Calculated Debye temperature, minimum optical phonon frequency and Young's modulus of crystals of space group Cmcm

Listed below are 10 crystals of space group Cmcm, each with its Debye temperature, minimum optical phonon frequency and Young's modulus as calculated with MACE-MPA-0 in MACE 0.3.16.

<table>
<tr><th>crystal</th><th>elastic Debye temperature (K)</th><th>min. optical phonon at Γ (cm⁻¹)</th><th>Young's modulus (GPa)</th></tr>
<tr><td>MgZr2O5</td><td>490</td><td>71.1</td><td>140.6</td></tr>
<tr><td>AlNiRu</td><td>384</td><td>78.3</td><td>156.9</td></tr>
<tr><td>Li2AgBi</td><td>181</td><td>17.0</td><td>37.8</td></tr>
<tr><td>BaCdSO</td><td>219</td><td>-49.6</td><td>50.8</td></tr>
<tr><td>CaCoSO</td><td>352</td><td>-108.4</td><td>71.8</td></tr>
<tr><td>ZrAl2O5</td><td>622</td><td>-65.9</td><td>187.7</td></tr>
<tr><td>VZnO3</td><td>351</td><td>76.0</td><td>67.4</td></tr>
<tr><td>Li2SeO4</td><td>396</td><td>84.5</td><td>61.1</td></tr>
<tr><td>BaZr2PbO6</td><td>428</td><td>-42.5</td><td>173.5</td></tr>
<tr><td>Cu3Se2S</td><td>249</td><td>23.8</td><td>59.0</td></tr>
</table>

With 187.7 GPa, ZrAl2O5 has the highest Young's modulus in the table, and Li2AgBi has the lowest, at 37.8 GPa. Where the Young's modulus is higher, the Debye temperature is usually higher too. For CaCoSO, the Young's modulus of 71.8 GPa exceeds the 61.1 GPa of Li2SeO4, yet its Debye temperature is lower, 352 K against 396 K, contrary to the trend. Averaged over the 3 crystals that contain zirconium, the Young's modulus comes to 167.3 GPa, while the others average 72.1 GPa. Imaginary phonon frequencies appear in the table with a negative sign. Their presence implies that the structure is not stable in this form. These calculations leave open whether all of the crystals can be made. Some of them exist only on paper.